A table of effective hole mass and band gap for crystals that contain gallium

Take 9 crystals that contain gallium. Their effective hole mass and band gap were worked out with SCAN in GPAW, and that is what the table shows. The geometries used here come from an earlier relaxation with r2SCAN. Keep in mind that the mean atomic mass is fixed by the formula and isn't calculated.

| crystal | structure | hole mass (mₑ) | band gap (eV) | mean atomic mass (u) |
|---|---|---|---|---|
| ScGaN2 | P3m1 | 2.60 | 2.52 | 36 |
| CsGaS2 | C2/c | 2.16 | 3.70 | 67 |
| GaAlN2 | P3m1 | 0.72 | 3.46 | 31 |
| GaBN2 | P3m1 | 0.67 | 3.85 | 27 |
| YScGaN3 | Imm2 | 0.48 | 1.35 | 41 |
| Al4GaInAs2P4 | C2 | 0.29 | 1.73 | 47 |
| Ga6AsP5 | C222 | 0.21 | 1.77 | 54 |
| AlGa2As2P | Imm2 | 0.20 | 1.69 | 58 |
| GaBSbAs | R3m | 0.15 | 0.88 | 69 |

If you run down the column, GaBN2 has the largest band gap at 3.85 eV, and GaBSbAs has the smallest at 0.88 eV. Looking across the table, a larger band gap tends to come with a larger effective hole mass.

Compare GaBN2 with ScGaN2. The band gap is larger for GaBN2 (3.85 eV against 2.52 eV), but the effective hole mass of GaBN2 is smaller (0.67 mₑ against 2.60 mₑ). We see the same kind of exception again with Ga6AsP5 and YScGaN3. Here Ga6AsP5 has the larger band gap, 1.77 eV against 1.35 eV for YScGaN3, so you might expect its effective hole mass to follow, but the effective hole mass of Ga6AsP5 is smaller, at 0.21 mₑ compared with 0.48 mₑ. Of the crystals here, 4 contain arsenic. Their mean band gap is 1.52 eV, against 2.98 eV for the others.